In the table, 10 crystals that contain boron are listed together with their minimum direct gaps, obtained from HSE06@PBE calculations performed in GPAW. The geometries were taken from an earlier relaxation with rev-vdW-DF2. The column of mean atomic mass is given for reference and follows from the formula alone.

| crystal | mean atomic mass (u) | minimum direct gap (eV) |
|---|---|---|
| BN (P6_3/mmc) | 12.4 | 4.842 |
| BN (rock salt) | 12.4 | 7.353 |
| AlB5N6 (Cm) | 13.8 | 4.296 |
| B6AsN5 (R32) | 17.5 | 2.506 |
| GaB5P2N4 (Cm) | 20.1 | 2.427 |
| B5SbN6 (Cm) | 21.7 | 4.275 |
| GaB3AsN3 (Cm) | 27.4 | 1.305 |
| BSbN2 (Amm2) | 40.1 | 2.560 |
| AlB3As4 (Pmm2) | 44.9 | 1.503 |
| AlBAs2 (Pmm2) | 46.9 | 1.303 |

The minimum direct gaps range from 1.303 eV for AlBAs2 to 7.353 eV for BN (rock salt). When the crystals are compared in pairs, the one with the larger minimum direct gap usually has the lower mean atomic mass. A counterexample is B5SbN6, whose minimum direct gap (4.275 eV) is larger than that of B6AsN5 (2.506 eV) but whose mean atomic mass (21.7 u) is higher than the value for B6AsN5 (17.5 u). For GaB3AsN3 and AlBAs2, the minimum direct gaps agree closely (1.305 eV and 1.303 eV), while the mean atomic mass is 27.4 u for the first and 46.9 u for the second. For the subset of 4 crystals that contain arsenic, the average minimum direct gap amounts to 1.654 eV, whereas the other crystals average 4.292 eV.